Calculated values: elastic constant C33, maximum zone-centre phonon frequency without LO shift and minimum optical phonon frequency of crystals of space group P3m1

This table covers 14 crystals of space group P3m1. Their elastic constant C33, maximum zone-centre phonon frequency without LO shift and minimum optical phonon frequency were obtained from calculations with PBEsol in VASP 6.6.1.

```
crystal     C33 (GPa)  max. phonon at Γ, no LO shift (cm⁻¹)  min. optical phonon at Γ (cm⁻¹)
ZnSiN2          401.7                                 999.6                           161.99
AlIn2N3         311.6                                 733.4                            69.84
Al3CuPt         310.7                                 375.3                           115.86
Y2AlInN4        156.5                                 743.1                            66.35
AlIn2P3         137.7                                 425.6                            47.53
AlIn2As3        115.3                                 348.9                            39.90
ZnCd2SeS2       106.4                                 300.8                            34.33
Zn2HgTe2S        97.0                                 264.2                            21.53
MgZn5Te6         89.0                                 288.4                            27.56
MgBeCd2Te4       85.5                                 452.9                            25.10
MgBeHg2Te4       85.1                                 448.7                            18.05
Zn2HgTe3         84.9                                 184.5                            23.85
Mg3HgTe2S2       63.7                                 358.0                            21.35
LaYTe3           45.3                                 157.0                            57.62
```

The elastic constant C33 is highest for ZnSiN2, with 401.7 GPa, and lowest for LaYTe3, with 45.3 GPa. Where the minimum optical phonon frequency is higher, the elastic constant C33 is usually higher too.

Take LaYTe3 and Zn2HgTe2S. The minimum optical phonon frequency of LaYTe3 is higher, 57.62 cm⁻¹ against 21.53 cm⁻¹, but its elastic constant C33, 45.3 GPa, is lower than that of Zn2HgTe2S, 97.0 GPa. Averaged over the 3 crystals that contain nitrogen, the elastic constant C33 is 289.9 GPa, compared with 111.0 GPa for the remaining entries.